For 13 crystals of three elements I give here the densities. The values come from my own calculations with r2SCAN, run in VASP. The mean atomic mass in the table is not a result of the calculations. It follows directly from the formula.

| crystal | structure | density (g/cm³) | mean atomic mass (u) |
|---|---|---|---|
| KZnF3 | cubic perovskite | 4.04 | 32.29 |
| Mg3CdF8 | Cmmm | 4.37 | 28.11 |
| NaLi4Hg | F-43m | 3.52 | 41.89 |
| Al2SbP | P-4m2 | 3.48 | 51.67 |
| AuPd2Sn2 | P3m1 | 10.98 | 129.45 |
| In4BiSb3 | P-43m | 5.95 | 129.19 |
| CsH4F | P-43m | 2.08 | 25.99 |
| BaZrO3 | cubic perovskite | 6.14 | 55.31 |
| HfSiO4 | P-4m2 | 7.44 | 45.10 |
| CuSn2Sb3 | P-4m2 | 7.08 | 111.04 |
| FePbO3 | cubic perovskite | 8.94 | 62.21 |
| ZrSnO4 | P-4m2 | 6.63 | 45.66 |
| ZnSiP2 | I-42d | 3.42 | 38.85 |

A higher mean atomic mass mostly goes with a higher density in this table. Compare In4BiSb3 and HfSiO4. Although the mean atomic mass of In4BiSb3 (129.19 u) is higher than that of HfSiO4 (45.10 u), the density of In4BiSb3 (5.95 g/cm³) is lower than that of HfSiO4 (7.44 g/cm³). Although the atoms of In4BiSb3 are heavier than those of HfSiO4, each occupies 36.1 Å³ against 10.1 Å³. That is why In4BiSb3 is the less dense crystal. Likewise, Al2SbP runs against the tendency when set beside Mg3CdF8: its mean atomic mass is higher (51.67 u against 28.11 u), while its density is lower (3.48 g/cm³ against 4.37 g/cm³). The lower density of Al2SbP comes from its larger volume per atom, 24.7 Å³ compared with 10.7 Å³ for Mg3CdF8, which outweighs the heavier atoms. A near match in mean atomic mass (129.45 u for AuPd2Sn2, 129.19 u for In4BiSb3) does not bring a match in density, which is 10.98 g/cm³ and 5.95 g/cm³ respectively. No crystal here exceeds the density of AuPd2Sn2, which is 10.98 g/cm³, and none falls below that of CsH4F, which is 2.08 g/cm³.